# Maximum shift of a host atom and outward shift of the neighbours calculated for point defects in crystals that contain indium

Using VASP, we computed the maximum shift of a host atom and outward shift of the neighbours of 18 point defects in crystals that contain indium at the PBEsol level. The results are listed in the table.

| crystal | crystal structure | defect | max. shift of a host atom (Å) | mean outward shift of neighbours (Å) |
|---|---|---|---|---|
| Ga5InAs4P2 | P3m1 | Ga vacancy (site 3 of 5), cell of 35 atoms | 2.10 | -0.573 |
| Al2GaIn3P6 | P3m1 | In vacancy (site 1 of 3), cell of 35 atoms | 0.42 | -0.390 |
| GaIn2Sb3 | P3m1 | Ga vacancy, +2% biaxial strain in the (0001) plane, cell of 23 atoms | 0.96 | -0.312 |
| In5As2P3 | R3m | In vacancy (site 3 of 5), cell of 29 atoms | 0.51 | -0.263 |
| AlIn5P6 | P-4m2 | P vacancy (site 2 of 3), cell of 23 atoms | 0.26 | -0.243 |
| GaIn5Sb3As3 | Pm | As vacancy (site 1 of 3), cell of 23 atoms | 0.86 | -0.209 |
| AlGaIn2Sb4 | P-4m2 | Sb vacancy (next to 2 Ga and 2 In), cell of 31 atoms | 0.73 | -0.185 |
| GaIn2P3 | P3m1 | P vacancy (next to 1 Ga and 3 In), cell of 23 atoms | 0.29 | -0.159 |
| In2Bi | P6_3/mmc | Bi vacancy, cell of 35 atoms | 0.22 | -0.060 |
| In3SbAs2 | P3m1 | In-on-Sb antisite, cell of 24 atoms | 0.09 | -0.002 |
| YSc3In2N6 | Amm2 | N vacancy (next to 2 In, 3 Sc and 1 Y), cell of 23 atoms | 0.21 | 0.001 |
| GaIn4Sb3As2 | R3m | In-on-As antisite (site 2 of 2), cell of 30 atoms | 0.10 | 0.079 |
| InPd5As | P4/mmm | Pd-on-As antisite, cell of 28 atoms | 0.08 | 0.082 |
| ScGa2InO6 | P-3m1 | Sc-on-Ga antisite, cell of 30 atoms | 0.09 | 0.083 |
| Ga2In2AsP3 | R3m | In-on-As antisite, cell of 32 atoms | 0.27 | 0.097 |
| In6SbAs2P3 | P-4m2 | Sb-on-As antisite, cell of 24 atoms | 0.12 | 0.120 |
| AlGa3In4N8 | P3m1 | In-on-Ga antisite (site 3 of 3), cell of 48 atoms | 0.16 | 0.158 |
| ScInN2 | R-3m | Sc vacancy, cell of 27 atoms | 0.17 | 0.172 |

In general, the outward shift of the neighbours decreases as the maximum shift of a host atom increases, so that a larger maximum shift of a host atom mostly goes with a smaller outward shift of the neighbours. This trend is not without exceptions. The In-on-As antisite in Ga2In2AsP3 has a larger maximum shift of a host atom than the In-on-Sb antisite in In3SbAs2 (0.27 Å against 0.09 Å), yet its outward shift of the neighbours is larger (0.097 Å against -0.002 Å). Among the crystals considered, the Ga vacancy in Ga5InAs4P2 has the largest maximum shift of a host atom (2.10 Å), whereas the Pd-on-As antisite in InPd5As has the smallest maximum shift of a host atom (0.08 Å).